The shear modulus and Debye temperature shown for these 14 crystals that contain indium come from r2SCAN calculations run in GPAW. The mean atomic mass is not a calculated result but follows from the formula.

```
crystal              shear modulus (GPa)  elastic Debye temperature (K)  mean atomic mass (u)
AlGa2InAsP3 (Pm)                    45.8                            389                    56
ZnIn2Se4 (P-42m)                    21.5                            222                    87
Al3In3As5P (P3m1)                   36.4                            319                    69
AlInSbAs (P3m1)                     30.1                            269                    85
Mg2InCuS4 (I-42m)                   22.8                            311                    44
Ga2In2AsP3 (Amm2)                   41.3                            342                    67
In2CdSnAs2P2 (Fmm2)                 30.4                            268                    84
GaInAs2 (I-42d)                     37.0                            293                    84
GaIn3As4 (P-43m)                    32.5                            269                    89
InSb (wurtzite)                     22.2                            202                   118
InTlSe2 (I4/mcm)                    14.3                            156                   119
CaIn3 (Cu3Au type)                  23.8                            220                    96
In2AsP (Pmn2_1)                     32.0                            275                    84
AlGaInAs3 (P3m1)                    38.5                            319                    73
```

- The highest shear modulus is found for AlGa2InAsP3 and the lowest for InTlSe2, with 45.8 GPa and 14.3 GPa.
- In most cases, a crystal with a higher shear modulus also has a higher Debye temperature.
- One exception is GaIn3As4. It has a higher shear modulus than Mg2InCuS4, 32.5 GPa against 22.8 GPa, but a lower Debye temperature, 269 K against 311 K.
- For the 9 crystals that contain arsenic, the mean shear modulus comes to 36.0 GPa. For the others it comes to 20.9 GPa.